**Computed minimum direct gaps across crystals that contain oxygen**

For 11 crystals that contain oxygen, the minimum direct gaps were calculated with WC using Quantum ESPRESSO 7.5, and the table gives the results. The geometries used here were relaxed with PBE in an earlier step. The mean atomic mass is not a calculated result but follows from the formula.

```
crystal    structure  mean atomic mass (u)  minimum direct gap (eV)
LuYTa2O8          C2                  62.8                      4.2
NaLuO2      I4_1/amd                  57.5                      4.1
YAlO3            R32                  32.8                      4.1
ScTaO4         P-4m2                  48.3                      2.9
LaTaO4          Cmmm                  64.0                      2.7
Sr2HfTiO6     P4/mmm                  49.8                      2.1
LuNbO4         P-4m2                  55.3                      2.1
NaInO2          R-3m                  42.5                      1.9
Ba2TiSnO6     P4/mmm                  53.7                      1.8
SrSnO3          Pnma                  50.9                      1.7
HfWO5           I4mm                  63.2                      1.5
```

The largest minimum direct gap in the table belongs to LuYTa2O8, at 4.2 eV, and the smallest to HfWO5, at 1.5 eV. In this table, the mean atomic mass and the minimum direct gap show no clear relation. For LuYTa2O8, the mean atomic mass is 62.8 u and the minimum direct gap 4.2 eV. For LaTaO4, these are 64.0 u and 2.7 eV, close in the first but not in the second.